**Density of states near the Fermi level, density, formation energy and volume per atom for a set of crystals that contain niobium**

Below are the density of states near the Fermi level, density, formation energy and volume per atom of 9 crystals that contain niobium. All values come from r2SCAN calculations run in VASP.

```
crystal           DOS within 0.2 eV of the Fermi level (states/eV per atom)  density (g/cm³)  formation energy (eV/atom)  volume per atom (Å³)
Ti2NbN3 (I4/mmm)                                                        0.4            6.401                     -1.6973                  10.0
HfNbAlN3 (P3m1)                                                         0.2            9.124                     -1.4668                  10.3
TiTaNbN3 (Amm2)                                                         0.5            9.585                     -1.4265                  10.5
HfTa2Nb2C5 (R3m)                                                        0.3           11.433                     -0.8232                  11.4
NbWMoSi6 (I4mm)                                                         0.2            7.240                     -0.3913                  13.8
NbAl5AgW2 (Fmm2)                                                        0.5            8.145                     -0.0020                  15.9
TiNbGe2 (Cmmm)                                                          0.5            7.240                     -0.3627                  16.4
NbMo (Imm2)                                                             0.6            9.391                     -0.1067                  16.7
TaNbBiAs (Cm)                                                           0.2           11.498                     -0.1480                  20.1
```

Crystals with a larger volume per atom mostly have a higher formation energy as well, though not in every case. The trend does not hold for TaNbBiAs and NbAl5AgW2. Although TaNbBiAs has the larger volume per atom (20.1 Å³ against 15.9 Å³), its formation energy is lower: -0.1480 eV/atom against -0.0020 eV/atom. For volume per atom, the range runs from 10.0 Å³ for Ti2NbN3 up to 20.1 Å³ for TaNbBiAs. The 3 crystals that contain nitrogen have a mean volume per atom of 10.3 Å³, and the others one of 15.7 Å³. From calculations of this kind alone, it cannot be said whether every one of these crystals can be made. Some exist only on paper.